## Distance to the site's neighbours and substitution energy of point defects in crystals that contain sulfur

This table lists the distance to the site's neighbours and substitution energy of 17 point defects in crystals that contain sulfur. The values were calculated with r2SCAN in VASP.

```
crystal     crystal structure                             defect  mean distance to neighbours (Å)  substitution energy (eV)
CuBS2                   I-42d         Ge-doped, cell of 32 atoms                           2.3511                      2.06
Zn3SeS2                  P3m1         As-doped, cell of 24 atoms                           2.3940                      2.05
AlCuS2                  I-42d         Ge-doped, cell of 32 atoms                           2.4128                      3.32
CuAsS                    Pnma         Ge-doped, cell of 24 atoms                           2.4150                     −0.16
Cu2HgSnS4               I-42m         Au-doped, cell of 32 atoms                           2.4877                      0.65
Na2SO4                   Fddd         Ag-doped, cell of 28 atoms                           2.4990                      3.53
GaCd2CuS4               I-42m         Ag-doped, cell of 40 atoms                           2.5512                      0.19
Sn4Se3S5                  R3m         Nb-doped, cell of 24 atoms                           2.5672                     −0.95
ZrSn3S8                  R-3m          P-doped, cell of 24 atoms                           2.5685                      2.08
Cd3Se2S                    R3         As-doped, cell of 24 atoms                           2.5988                      2.35
Hf2Sn2TeS7                 Cm         Sb-doped, cell of 24 atoms                           2.6177                      4.42
MgCd2S3                P6_3mc         In-doped, cell of 36 atoms                           2.6338                      1.19
Pt3Se4S2                    –  Cl-doped, sheet, cell of 27 atoms                           2.6534                      0.50
RbLaS2                   R-3m         Lu-doped, cell of 28 atoms                           2.7590                      0.53
ZrSiS                  P4/nmm         Cl-doped, cell of 24 atoms                           2.7707                      0.75
Pb4Se3S                P4/mmm         Cl-doped, cell of 32 atoms                           3.1728                     −0.20
LaCuSO                 P4/nmm         Cl-doped, cell of 32 atoms                           3.2220                      0.94
```

The distance to the site's neighbours ranges from 2.3511 Å for Ge-doped CuBS2 to 3.2220 Å for Cl-doped LaCuSO. There is no obvious pattern linking the substitution energy to the distance to the site's neighbours in these data.